For 7 crystals of four elements, the table gives the minimum direct gap and effective electron mass as calculated in GPAW with local orbitals at the PBEsol level. All structures had been relaxed beforehand with r2SCAN.

```
crystal             minimum direct gap (eV)  electron mass (mₑ)
TiAlAgTe4 (I-4)                        0.94                 0.8
Cd2Pb2Te3Se (P3m1)                     1.31                 0.3
Si2SnCO8 (C2)                          2.96                 0.6
LiGa2CuSe4 (I-4)                       0.88                 0.1
Zn2Cd2Se3S (Pm)                        0.81                 0.1
MgZnHgS3 (P3m1)                        0.75                 0.1
ZrAlAgTe4 (I-4)                        1.18                 0.6
```

Compared pair by pair, the crystal whose effective electron mass is larger usually has the larger minimum direct gap too. TiAlAgTe4 and Cd2Pb2Te3Se run counter to this tendency. The effective electron mass of TiAlAgTe4 (0.8 mₑ) exceeds that of Cd2Pb2Te3Se (0.3 mₑ), whereas the minimum direct gap of TiAlAgTe4 (0.94 eV) is smaller than that of Cd2Pb2Te3Se (1.31 eV). The minimum direct gap is largest for Si2SnCO8, at 2.96 eV, and smallest for MgZnHgS3, at 0.75 eV.